Calculations with HSE06 in VASP 6.6.1 provide the gap between filled and empty levels and maximum atomic spin moment of the 8 point defects in crystals that contain tellurium compiled below. Geometries were taken from a prior relaxation with r2SCAN.

| crystal | crystal structure | defect | gap between filled and empty levels (eV) | max. spin moment of an atom (μB) |
|---|---|---|---|---|
| GaInTe2 | I4/mcm | Mn-doped, cell of 32 atoms | 0.000 | 4.8 |
| MnBi2Te4 | – | 25% Sn, sheet | 0.000 | 4.5 |
| GeTe | R3m | 12.5% Fe | 0.387 | 3.5 |
| InGeSbTe4 | – | Ni-doped, sheet, cell of 28 atoms | 0.000 | 1.1 |
| K2Te | antifluorite | Sb-doped, cell of 24 atoms | 0.946 | 0.3 |
| InTe | – | Sb-doped, sheet, cell of 36 atoms | 0.612 | 0.3 |
| AlAgTe2 | I-42d | 12.5% Hg | 0.000 | 0.2 |
| GaAgTe2 | I-42d | Sn-doped, cell of 32 atoms | 0.000 | 0.1 |

Among the entries, the largest maximum atomic spin moment belongs to Mn-doped GaInTe2, at 4.8 μB, and the smallest to Sn-doped GaAgTe2, at 0.1 μB. The table reveals no consistent connection between maximum atomic spin moment and gap between filled and empty levels.